**Crystals that contain aluminium: elastic constant C44, minimum direct gap, elastic constant C33 and elastic constant C13**

This table contains elastic constant C44, minimum direct gap, elastic constant C33 and elastic constant C13 of 16 crystals that contain aluminium. The values come from PBE calculations run in VASP 6.6.1.

| crystal | structure | C44 (GPa) | minimum direct gap (eV) | C33 (GPa) | C13 (GPa) |
|---|---|---|---|---|---|
| Al4BiSb3 | P-4m2 | 34 | 0.8 | 71.4 | 34.04 |
| Al4Sb3As | P-4m2 | 39 | 0.9 | 81.0 | 38.62 |
| Al4Sb3As | P3m1 | 24 | 0.2 | 111.8 | 25.08 |
| ZnAlInS4 | R3m | 31 | 1.4 | 126.1 | 50.42 |
| Al2SbP | P3m1 | 28 | 0.2 | 132.2 | 29.51 |
| Al4GaAs4P | R3m | 37 | 1.2 | 139.4 | 33.42 |
| Al3SbP2 | P3m1 | 34 | 0.7 | 139.5 | 34.38 |
| Al5As3P2 | R3m | 38 | 2.0 | 146.6 | 36.44 |
| AlGa5As2P4 | P3m1 | 39 | 0.8 | 159.5 | 25.84 |
| ScAlIn2N4 | P-42m | 84 | 1.5 | 172.9 | 118.41 |
| ScAl2InN4 | P-42m | 91 | 2.5 | 231.2 | 130.05 |
| AlIn3N4 | P3m1 | 52 | 0.2 | 255.9 | 83.26 |
| HfAl2CdO6 | P-3m1 | 75 | 1.8 | 293.4 | 143.70 |
| YAlN2 | R3m | 2 | 2.4 | 296.1 | 82.10 |
| BaHfAl2O6 | P4/mmm | 134 | 2.5 | 316.7 | 103.98 |
| Al2O3 | R-3c | 132 | 5.9 | 453.6 | 107.37 |

Crystals with a larger minimum direct gap tend to have a higher elastic constant C13 as well. Al4GaAs4P and AlIn3N4 do not follow this tendency. Al4GaAs4P has the larger minimum direct gap (1.2 eV against 0.2 eV), but its elastic constant C13 is lower (33.42 GPa against 83.26 GPa).

The comparison of BaHfAl2O6 with HfAl2CdO6 runs against the tendency too: minimum direct gap is 2.5 eV for BaHfAl2O6 and 1.8 eV for HfAl2CdO6, so BaHfAl2O6 has the larger minimum direct gap, but elastic constant C13 is 103.98 GPa for BaHfAl2O6 and 143.70 GPa for HfAl2CdO6, which makes it lower for BaHfAl2O6. The mean minimum direct gap is 3.4 eV among the 3 crystals that contain oxygen and 1.1 eV among the rest.